Using VASP with rev-vdW-DF2, the maximum zone-centre phonon frequency without LO shift and volume per atom were calculated for 15 crystals of two elements. The table shows the results.

| crystal | structure | max. phonon at Γ, no LO shift (cm⁻¹) | volume per atom (Å³) |
|---|---|---|---|
| PbI2 | P6_3mc | 123.2 | 42.48 |
| CdBr2 | R-3m | 159.3 | 29.13 |
| LaIn3 | Cu3Au type | 140.5 | 26.98 |
| InS | P6_3/mmc | 285.1 | 26.75 |
| NiBr2 | R-3m | 201.6 | 23.26 |
| HfS2 | P6_3/mmc | 374.4 | 21.88 |
| CO | P2_13 | 2122.6 | 21.06 |
| TiGe3 | I4/mmm | 207.0 | 17.30 |
| NbW | CsCl type | 232.6 | 16.74 |
| Re3Ge | Pm-3n | 209.8 | 14.89 |
| Nb2C | CdI2 type | 619.6 | 14.00 |
| Ge2O3 | Cmcm | 650.6 | 11.73 |
| WO2 | P6_3/mmc | 709.4 | 11.62 |
| GaN | zinc blende | 528.5 | 11.58 |
| WC | rock salt | 406.2 | 10.45 |

For the volume per atom, the extremes are PbI2 at 42.48 Å³ and WC at 10.45 Å³. In most cases, a crystal with a larger volume per atom has a lower maximum zone-centre phonon frequency without LO shift. CO goes against this tendency. Its volume per atom is larger than that of WC (21.06 Å³ against 10.45 Å³), yet its maximum zone-centre phonon frequency without LO shift, 2122.6 cm⁻¹, is higher than the 406.2 cm⁻¹ of WC. Compare InS and TiGe3 as well. The volume per atom of InS (26.75 Å³) is larger than that of TiGe3 (17.30 Å³), while the maximum zone-centre phonon frequency without LO shift of InS is higher, with 285.1 cm⁻¹ against 207.0 cm⁻¹. Averaged over the 3 crystals that contain tungsten, the volume per atom is 12.94 Å³, compared with 21.75 Å³ for the rest.